Calculated Poisson's ratio, longitudinal speed of sound and heat capacity at 300 K of crystals of space group Im-3m

Here we summarize PET-OMAD-S calculations in UPET 0.3.1 of the Poisson's ratio, longitudinal speed of sound and heat capacity at 300 K for 9 crystals of space group Im-3m. Note that the mean atomic mass comes from the formula alone, not from the calculations.

```
crystal   Poisson's ratio  mean atomic mass (u)  longitudinal speed of sound (km/s)  isobaric heat capacity at 300 K (J/(K·mol of atoms))
Al4Co3Ru           0.2332                  48.2                               7.148                                                  21.9
Al4Co3Os           0.2387                  59.4                               6.593                                                  22.0
Al3Ru4Si           0.2829                  64.2                               6.648                                                  22.5
TiRu4Si3           0.2821                  67.1                               6.893                                                  22.5
RuOs3Si4           0.2984                  98.0                               5.875                                                  22.7
Ti4BeRu3           0.2973                  63.0                               6.258                                                  22.7
ScTi3Ru4           0.2952                  74.1                               6.038                                                  23.1
Sc4AgRh3           0.3570                  74.6                               4.943                                                  24.1
Sc4Ag3Rh           0.3309                  75.8                               4.676                                                  24.6
```

The Poisson's ratio spans from 0.2332 for Al4Co3Ru to 0.3570 for Sc4AgRh3. If you sort the crystals by Poisson's ratio, the heat capacity at 300 K mostly increases along with it, though a few crystals break the pattern. One exception is RuOs3Si4, with a Poisson's ratio of 0.2984 and a heat capacity at 300 K of 22.7 J/(K·mol of atoms), compared with ScTi3Ru4, with a Poisson's ratio of 0.2952 and a heat capacity at 300 K of 23.1 J/(K·mol of atoms). Its Poisson's ratio is higher, but its heat capacity at 300 K is lower. Taking only the 3 crystals that contain aluminium, the mean Poisson's ratio is 0.2516. The remaining crystals average 0.3102.